Computed values of longitudinal speed of sound and shear modulus for crystals that contain carbon

The table below lists the longitudinal speed of sound and shear modulus of 14 crystals that contain carbon, as I calculated them with PET-OMat-S in UPET.

```
crystal               longitudinal speed of sound (km/s)  shear modulus (GPa)
La3AlC (Pm-3m)                                       4.3                   35
Ni3Pd3C2 (C2)                                        5.1                   50
Si5Ge5C2 (P3m1)                                      6.0                   49
V3CN2 (Immm)                                         9.0                  143
SiGePbC (I2_12_12_1)                                 4.2                   38
GePb2C (P3m1)                                        2.8                   14
TaNbC (P3m1)                                         5.6                  101
TiV2C (Cmcm)                                         7.8                  102
TiW2CN2 (Amm2)                                       6.9                  193
Ti4CN3 (Pm-3m)                                       9.8                  174
HfTa2C3 (Immm)                                       6.3                  190
Ta3VCr2C6 (P3)                                       6.6                  105
TaNb2C3 (P2/m)                                       7.2                  163
VSi3C4 (P3m1)                                       10.0                  117
```

- Of the crystals listed, VSi3C4 has the highest longitudinal speed of sound (10.0 km/s) and GePb2C the lowest longitudinal speed of sound (2.8 km/s).
- Crystals with a higher longitudinal speed of sound mostly have a higher shear modulus as well.
- The tendency does not hold for VSi3C4 and TiW2CN2. The longitudinal speed of sound of VSi3C4 is higher (10.0 km/s against 6.9 km/s), but its shear modulus (117 GPa) is lower than that of TiW2CN2 (193 GPa).
- The tendency likewise fails for TiV2C and HfTa2C3. With 7.8 km/s, TiV2C has the higher longitudinal speed of sound of the two (HfTa2C3: 6.3 km/s), and still its shear modulus of 102 GPa is lower than the 190 GPa of HfTa2C3.
- Separating out the 3 crystals that contain germanium gives a mean longitudinal speed of sound of 4.3 km/s for them and 7.1 km/s for the rest.